In a series of GPAW calculations with r2SCAN, the band gap and electron affinity were determined for 9 sheets that contain sulfur, and the table summarizes the outcome. All calculations start from crystal structures that had been relaxed beforehand with r2SCAN+D3(BJ).

| crystal | form | band gap (eV) | electron affinity (eV) |
|---|---|---|---|
| GaS | 2 layers | 2.4 | 3.8 |
| Pt2SnSe4S2 | single layer | 1.9 | 4.3 |
| W3MoS8 | single layer | 1.9 | 4.1 |
| SnS2 | 4 layers | 1.9 | 5.2 |
| HfS2 | 2 layers | 1.6 | 5.1 |
| ZrHfS4 | 2 layers | 1.5 | 5.2 |
| Hf2SnS6 | single layer | 1.5 | 5.5 |
| MoS2 | 3 layers | 1.2 | 4.4 |
| MnS2 | single layer | 0.8 | 5.3 |

Crystals with a larger band gap tend to have a smaller electron affinity, although the trend is not strict. An exception to the trend appears when SnS2 is compared with MoS2. The band gap of SnS2, 1.9 eV, is larger than that of MoS2, 1.2 eV, and still its electron affinity is larger, 5.2 eV against 4.4 eV. At the upper end of the band gap values stands GaS with 2.4 eV, and at the lower end stands MnS2 with 0.8 eV.